### Crystals of space group I4mm that contain oxygen: lattice parameter a, band gap, density and formation energy

The table below gives calculated lattice parameter a, band gap, density and formation energy for 10 crystals of space group I4mm that contain oxygen, obtained with revPBE as implemented in SIESTA.

\begin{tabular}{lrrrr}
\hline
crystal & a (Å) & band gap (eV) & density (g/cm³) & formation energy (eV/atom) \\
\hline
SrZnOsO4 & 3.8418 & 0.00 & 7.128 & -1.33 \\
SrTaZnO4 & 3.9508 & 0.00 & 6.429 & -2.26 \\
VMoO5 & 5.1432 & 0.00 & 3.179 & -1.92 \\
VWO5 & 5.1563 & 0.00 & 4.368 & -2.01 \\
TiWO5 & 5.2028 & 0.67 & 4.109 & -2.31 \\
NbMoO5 & 5.3015 & 0.00 & 3.391 & -2.07 \\
HfMoO5 & 5.3431 & 0.89 & 4.255 & -2.36 \\
HfWO5 & 5.3572 & 1.48 & 5.279 & -2.49 \\
ZrWO5 & 5.3743 & 1.32 & 4.177 & -2.47 \\
WSnO5 & 5.3970 & 1.52 & 4.613 & -1.50 \\
\hline
\end{tabular}

Across the set, lattice parameter a ranges from 3.8418 Å for SrZnOsO4 to 5.3970 Å for WSnO5. On the whole, band gap and lattice parameter a rise together: where the band gap is larger, the lattice parameter a tends to be larger as well. One counter-example is TiWO5, whose band gap of 0.67 eV is larger than the 0.00 eV of NbMoO5. Even so, its lattice parameter a is smaller, at 5.2028 Å compared with 5.3015 Å. The 5 crystals that contain tungsten have a mean lattice parameter a of 5.2975 Å. For the remaining entries the mean is 4.7161 Å. The series TiWO5 5.2028 Å, ZrWO5 5.3743 Å, HfWO5 5.3572 Å replaces one element by the next member of its group each time, yet the lattice parameter a shows no steady trend. As is usual for revPBE, the calculated band gaps here are likely to be smaller than measured values.